Crystals that contain copper: elastic constant C11, density and maximum zone-centre phonon frequency without LO shift

Listed below are the elastic constant C11, density and maximum zone-centre phonon frequency without LO shift of 18 crystals that contain copper, as calculated with PET-OMat-S in UPET. Calculations of this kind do not show whether all of these crystals can be made. Some of them exist only on paper.

```
crystal               C11 (GPa)  density (g/cm³)  max. phonon at Γ, no LO shift (cm⁻¹)
Al3CuAs2S2 (P-4m2)       136.22             3.54                                423.20
CuBS2 (R3m)               82.81             3.90                                812.90
Cu2SiSnP4 (I-4)           94.41             4.18                                432.06
BaGaCuH6 (F-43m)          64.91             4.29                               1028.56
MgTiCu2O4 (P-6m2)        156.66             4.74                                505.57
NaLiCu2Te2 (P-3m1)        80.96             5.37                                294.13
GaCu2AgSe4 (I-42m)        71.86             5.60                                227.37
Al4NiCu3 (P4/mmm)        146.87             5.76                                338.36
Al4Ni3Cu (P4/mmm)        270.38             5.88                                347.21
ScInCu (P6_3/mmc)        152.89             6.52                                253.15
CaCu4Sb12 (Im-3)          89.60             6.72                                165.18
Cu2Ru (antifluorite)     112.92             8.08                                209.83
Cu2PdSn (P-6m2)           97.41             8.49                                260.74
Al2Cu3Ru3 (R-3m)         289.33             8.67                                298.24
GaCu6Bi (P-6m2)          116.99             9.47                                208.58
CoCuAg2 (R3m)            188.12             9.53                                237.87
AlNiCuAu (F-43m)         137.11            10.52                                259.25
CuRh (CsCl type)         173.86            10.55                                232.49
```

Of all entries, BaGaCuH6 has the highest maximum zone-centre phonon frequency without LO shift (1028.56 cm⁻¹) and CaCu4Sb12 the lowest (165.18 cm⁻¹). A higher density usually comes with a lower maximum zone-centre phonon frequency without LO shift in this table, with some exceptions. Not every pair follows this. Al2Cu3Ru3 has a higher density than GaCu2AgSe4, 8.67 g/cm³ against 5.60 g/cm³, yet its maximum zone-centre phonon frequency without LO shift is higher: 298.24 cm⁻¹ against 227.37 cm⁻¹.